Each row of the table is one of 10 crystals that contain hafnium. The columns give formation energy, density and volume per atom, calculated with r2SCAN and the unnamed program.

```
crystal	structure	formation energy (eV/atom)	density (g/cm³)	volume per atom (Å³)
Ca3HfAs2C	P-6m2	-0.651	4.5	24.15
ScHf3Al12	P4mm	-0.446	5.5	16.96
Ba2HfSe2S2	I4/mmm	-2.214	5.5	28.91
La2Hf2O7	Fd-3m	-3.849	7.9	14.21
HfCd2SnO6	R3	-2.201	8.2	12.56
Hf2SiGeS2	P-4m2	-1.232	8.5	16.97
ZrHfW2O8	P2/m	-2.664	8.8	11.99
Zr3Hf2VN6	C2	-1.769	9.3	11.44
HfNbB2	Pmn2_1	-0.827	10.0	12.14
ZrHf3Nb4N8	P-6m2	-1.552	10.3	11.16
```

Compare any two crystals in the table. In most cases, the one with the higher density has the smaller volume per atom. Hf2SiGeS2 and La2Hf2O7 run against this tendency. Although Hf2SiGeS2 has the higher density (8.5 g/cm³, compared with 7.9 g/cm³ for La2Hf2O7), its volume per atom of 16.97 Å³ is larger than the 14.21 Å³ of La2Hf2O7. The density of a crystal is its mean atomic mass divided by its volume per atom. For Hf2SiGeS2 the volume per atom is the larger one. Its mean atomic mass, however, is 87.0 u, compared with 67.9 u for La2Hf2O7. This heavier mass makes Hf2SiGeS2 the denser of the two. Split the table into two groups. The 3 crystals that contain zirconium have a mean density of 9.5 g/cm³. The others have a mean of 7.2 g/cm³. The density ranges from 4.5 g/cm³ for Ca3HfAs2C to 10.3 g/cm³ for ZrHf3Nb4N8. So ZrHf3Nb4N8 has the highest value, and Ca3HfAs2C has the lowest.